The effective electron mass, shear modulus and volume per atom in this table belong to 9 crystals that contain potassium and result from calculations with r2SCAN in VASP.

| crystal | structure | electron mass (mₑ) | shear modulus (GPa) | volume per atom (Å³) |
|---|---|---|---|---|
| KNiF3 | cubic perovskite | 2.3 | 42.08 | 12.88 |
| KTaO3 | R-3 | 2.8 | 37.01 | 15.28 |
| KMgScN2 | P-4m2 | 0.4 | 23.57 | 19.16 |
| K2S | antifluorite | 0.4 | 9.75 | 33.89 |
| K2PdCl4 | P4/mmm | 1.1 | 9.18 | 29.11 |
| CsKMgSe2 | P-4m2 | 0.3 | 8.61 | 34.23 |
| K4CdAs2 | R-3m | 0.3 | 7.87 | 38.44 |
| KI | CsCl type | 0.3 | 7.19 | 39.55 |
| K4I3Cl | Pm-3m | 0.4 | 7.13 | 41.84 |

- The shear modulus and the volume per atom mostly move in opposite directions: where the shear modulus is higher, the volume per atom is usually smaller.
- The tendency breaks for K2S and K2PdCl4. With 9.75 GPa against 9.18 GPa, the shear modulus of K2S is higher, yet its volume per atom (33.89 Å³) is larger than that of K2PdCl4 (29.11 Å³).
- KNiF3 has the highest shear modulus in the table, 42.08 GPa, and K4I3Cl has the lowest, 7.13 GPa.